Using VASP and LDA, we calculated the mean nearest-neighbour distance and density for 11 crystals of three elements, and the table shows the results.

```json
[
  {"crystal": "CsSrF3", "structure": "cubic perovskite", "mean nearest-neighbour distance (Å)": 2.52, "density (g/cm³)": 4.56},
  {"crystal": "WMoO5", "structure": "Amm2", "mean nearest-neighbour distance (Å)": 1.89, "density (g/cm³)": 6.62},
  {"crystal": "Mg3ZnTe4", "structure": "P-4m2", "mean nearest-neighbour distance (Å)": 2.71, "density (g/cm³)": 4.33},
  {"crystal": "Ca3Tl2Cd", "structure": "P-3m1", "mean nearest-neighbour distance (Å)": 3.21, "density (g/cm³)": 6.81},
  {"crystal": "ZrTi3O8", "structure": "Pm", "mean nearest-neighbour distance (Å)": 1.84, "density (g/cm³)": 2.93},
  {"crystal": "Nb2NiSi2", "structure": "Immm", "mean nearest-neighbour distance (Å)": 2.40, "density (g/cm³)": 7.22},
  {"crystal": "TiMoN2", "structure": "P-6m2", "mean nearest-neighbour distance (Å)": 2.11, "density (g/cm³)": 7.62},
  {"crystal": "Zr6CN5", "structure": "C2/m", "mean nearest-neighbour distance (Å)": 2.26, "density (g/cm³)": 7.39},
  {"crystal": "HfTiSi2", "structure": "Pmmm", "mean nearest-neighbour distance (Å)": 2.66, "density (g/cm³)": 7.70},
  {"crystal": "HfGa3Ni12", "structure": "P4/mmm", "mean nearest-neighbour distance (Å)": 2.46, "density (g/cm³)": 10.32},
  {"crystal": "Mg2Zn3O5", "structure": "Cm", "mean nearest-neighbour distance (Å)": 1.95, "density (g/cm³)": 4.71}
]
```

Sorting the crystals by density does not bring any clear order to their mean nearest-neighbour distances. Averaged over the 3 crystals that contain oxygen, the density is 4.75 g/cm³. Averaged over all the others, it is 6.99 g/cm³. HfGa3Ni12 has the highest density in the table, at 10.32 g/cm³, and ZrTi3O8 the lowest, at 2.93 g/cm³.

Calculated with LDA, crystals usually end up a bit smaller than measured, and so a bit denser.